Here are the density, formation energy and lattice parameter a of 8 crystals of space group R3m that contain carbon, as obtained from vdW-DF-C09 calculations with SIESTA 5.4.2. The mean atomic mass is not a calculated result. It follows directly from the chemical formula.

| crystal | density (g/cm³) | mean atomic mass (u) | formation energy (eV/atom) | a (Å) |
|---|---|---|---|---|
| HfTiC | 9.153 | 79 | −0.7288 | 3.1714 |
| Zr5AlSiC3 | 5.737 | 55 | −0.8907 | 3.3115 |
| SiC | 3.148 | 20 | −0.2578 | 3.1029 |
| Ge4Pb7C3 | 7.945 | 127 | 0.9484 | 4.1728 |
| Ge4Sn7C3 | 5.826 | 83 | 0.5771 | 4.0310 |
| Si7Ge4C3 | 3.780 | 37 | 0.3246 | 3.5505 |
| Ti5AlSiC3 | 4.342 | 33 | −0.9186 | 3.0515 |
| Hf5AlSiC3 | 10.742 | 98 | −0.9042 | 3.2672 |

- Ti5AlSiC3 sits at the low end with a formation energy of −0.9186 eV/atom, and Ge4Pb7C3 at the high end with 0.9484 eV/atom.
- There is a tendency for the lattice parameter a to be larger where the formation energy is higher.
- SiC has a higher formation energy than Zr5AlSiC3 (−0.2578 eV/atom vs. −0.8907 eV/atom), yet the lattice parameter a of SiC is smaller: 3.1029 Å vs. 3.3115 Å.
- For the 3 crystals that contain germanium, the mean formation energy comes to 0.6167 eV/atom, compared with −0.7400 eV/atom for all other entries.
- Replacing one element by the next one down its group changes the formation energy without a consistent direction: Ti5AlSiC3 −0.9186 eV/atom, Zr5AlSiC3 −0.8907 eV/atom, Hf5AlSiC3 −0.9042 eV/atom.